# Table of formation energies for crystals of space group Pm

Listed here are 10 crystals of space group Pm with their formation energies. These are calculated values, obtained with PBE in GPAW 26.7.0, not measurements. The mean atomic mass is given from the formula of each crystal. No calculation of the structure enters it.

| crystal | formation energy (eV/atom) | mean atomic mass (u) |
|---|---|---|
| Cu3Ag3Sn2 | 0.03 | 94 |
| Ti2Al2Cu3Ag | −0.14 | 56 |
| HfV2WSi4 | −0.35 | 72 |
| Ni2Pt2SiGe3 | −0.42 | 94 |
| CoNi6PtSi4 | −0.52 | 60 |
| CoNi2PtSi4 | −0.55 | 60 |
| W2GeSnO10 | −1.72 | 51 |
| Ta3NbAs4O20 | −1.97 | 45 |
| Mg6ZnCd3O10 | −1.99 | 35 |
| TiV2WO8 | −2.40 | 38 |

The formation energy ranges from −2.40 eV/atom for TiV2WO8 to 0.03 eV/atom for Cu3Ag3Sn2. As a rule, crystals with a higher formation energy also have a higher mean atomic mass, though the tendency is not strict. Compare Ti2Al2Cu3Ag with Ni2Pt2SiGe3: the formation energy of Ti2Al2Cu3Ag is higher (−0.14 eV/atom against −0.42 eV/atom), while its mean atomic mass is lower (56 u against 94 u). This runs against the tendency. The 4 crystals that contain oxygen have a mean formation energy of −2.02 eV/atom. For the others the mean is −0.33 eV/atom.